Densities of states near the Fermi level of crystals that contain aluminium

We ran PBEsol calculations in Quantum ESPRESSO 7.5 on 9 crystals that contain aluminium, and what you see in the table are the resulting densities of states near the Fermi level. The mean atomic mass column is just worked out from the formula of each crystal.

```
crystal            DOS within 0.2 eV of the Fermi level (states/eV per atom)  mean atomic mass (u)
AlAg4 (R-3m)                                                           0.284                  91.7
Sr3Al2Sn2 (Immm)                                                       0.316                  79.2
Al4InSb4N (R3m)                                                        0.146                  72.4
Al2SbP (P4/mmm)                                                        0.480                  51.7
AlGa3SbP5 (R3m)                                                        0.338                  51.3
Al4CoNi3 (P4/mmm)                                                      0.473                  42.9
ZrAlMoN3 (I4mm)                                                        0.417                  42.7
ZnAl2 (CdI2 type)                                                      0.345                  39.8
AlGa3PN3 (P3m1)                                                        0.060                  38.6
```

Knowing the mean atomic mass of a crystal in this table doesn't really tell you much about its density of states near the Fermi level. The density of states near the Fermi level spans from 0.060 states/eV per atom for AlGa3PN3 up to 0.480 states/eV per atom for Al2SbP.